This table lists the minimum direct gap and effective electron mass of 11 crystals that contain hafnium, as calculated with LDA in SIESTA 5.4.2. Before these calculations, all structures were relaxed with PBE. No calculation is involved in the mean atomic mass, which is taken from the formula.

```
crystal      structure  minimum direct gap (eV)  electron mass (mₑ)  mean atomic mass (u)
ZrHfO4              Pc                     3.96                 1.9                  55.6
HfPbO3              Cm                     1.80                 1.4                  86.7
HfSi3O8             P2                     4.64                 0.9                  32.6
ZrHf3O8           Pmm2                     4.33                 0.8                  62.9
Sr2ZrHfO6       P4/mmm                     3.60                 0.5                  54.1
Ba7CaHf8O24      Pm-3m                     3.36                 0.5                  70.3
MgHf2ZnO6       Pmc2_1                     3.52                 0.4                  54.3
HfSi2GeO8        I-4m2                     1.05                 0.4                  36.3
HfCdO3              Cm                     2.09                 0.3                  67.8
Hf3Ge3N8           P-6                     1.39                 0.3                  61.8
Hf2SiGeO8         Pmmm                     1.03                 0.3                  48.8
```

Minimum direct gap and effective electron mass tend to rise together here: a larger effective electron mass mostly comes with a larger minimum direct gap. HfPbO3 and Sr2ZrHfO6 go against this tendency. The effective electron mass of HfPbO3 is larger (1.4 mₑ against 0.5 mₑ), but its minimum direct gap is smaller (1.80 eV against 3.60 eV).

Minimum direct gap ranges from 1.03 eV for Hf2SiGeO8 to 4.64 eV for HfSi3O8. The 3 crystals that contain germanium have a mean minimum direct gap of 1.16 eV, the others one of 3.41 eV.